Calculated work function and density of states near the Fermi level of films with (100) faces

I ran RPBE calculations in SIESTA for 15 films with (100) faces, and the table below gives the work function and density of states near the Fermi level that came out of them. Before these calculations, the structures were relaxed with PBEsol.

| crystal | crystal structure | film | work function (eV) | DOS within 0.2 eV of the Fermi level (states/eV per atom) |
|---|---|---|---|---|
| TaNbC2(100) | C2/m | 4.4 Å | 2.961 | 0.3 |
| In2SbN(100) | – | 12 Å, N at the surface | 4.548 | 0.4 |
| PtGe2(100) | Pnnm | 11.6 Å | 4.508 | 0.5 |
| TiNbO4(100) | I-4m2 | 5.9 Å | 3.443 | 0.4 |
| Mn2Fe2Co(100) | C2/m | 5.7 Å | 3.559 | 1.2 |
| CoW2B2(100) | Immm | 6.3 Å | 4.347 | 0.6 |
| NbVO4(100) | I-4m2 | 3.9 Å | 4.393 | 0.4 |
| MgCuS2(100) | C2/m | 10.0 Å | 5.067 | 0.5 |
| In2SbAs(100) | – | 12 Å, As at the surface | 4.068 | 0.4 |
| Ta2Se(100) | P4/nmm | 6.7 Å | 3.525 | 0.8 |
| Ni4Pt(100) | C2/m | 10.8 Å | 4.439 | 1.6 |
| Sr2NbRuO6(100) | I4/m | 11.1 Å | 3.546 | 0.3 |
| RuWO4(100) | Cmmm | 6.8 Å | 5.446 | 0.6 |
| CoNiRu(100) | P2_1/m | 8.7 Å | 4.255 | 1.5 |
| TiAg(100) | P4/nmm | 4.3 Å | 3.247 | 1.4 |

- Although the work function of NbVO4(100) (4.393 eV) is close to that of Ni4Pt(100) (4.439 eV), the two crystals are quite far apart in density of states near the Fermi level, with 0.4 states/eV per atom against 1.6 states/eV per atom.
- Sorting the table by work function does not bring the density of states near the Fermi level into any recognisable order.
- If you separate out the 4 crystals that contain niobium, their mean density of states near the Fermi level is 0.3 states/eV per atom, against 0.9 states/eV per atom for the remaining ones.